# Calculated formation energy, density and lattice parameter a of crystals of space group P6_3mc that contain carbon

The following table contains calculated formation energy, density and lattice parameter a for 6 crystals of space group P6_3mc that contain carbon. The calculations were done with r2SCAN+D3(BJ) in VASP. The mean atomic mass follows from the formula alone and is not a result of the calculations.

| crystal | mean atomic mass (u) | formation energy (eV/atom) | density (g/cm³) | a (Å) |
|---|---|---|---|---|
| SiC | 20.0 | -0.3844 | 3.256 | 3.0669 |
| NbSbC2 | 59.7 | 0.6222 | 5.413 | 3.3799 |
| VBiC2 | 71.0 | 0.8307 | 6.898 | 3.3443 |
| NbBiC2 | 81.5 | 0.6702 | 7.098 | 3.4629 |
| TaSbC2 | 81.7 | 0.5732 | 7.356 | 3.3776 |
| TaBiC2 | 103.5 | 0.6082 | 8.990 | 3.4594 |

Of the crystals in the table, TaBiC2 has the highest density (8.990 g/cm³) and SiC the lowest (3.256 g/cm³). Sorting the crystals by mean atomic mass gives exactly the same order as sorting them by density, without exception.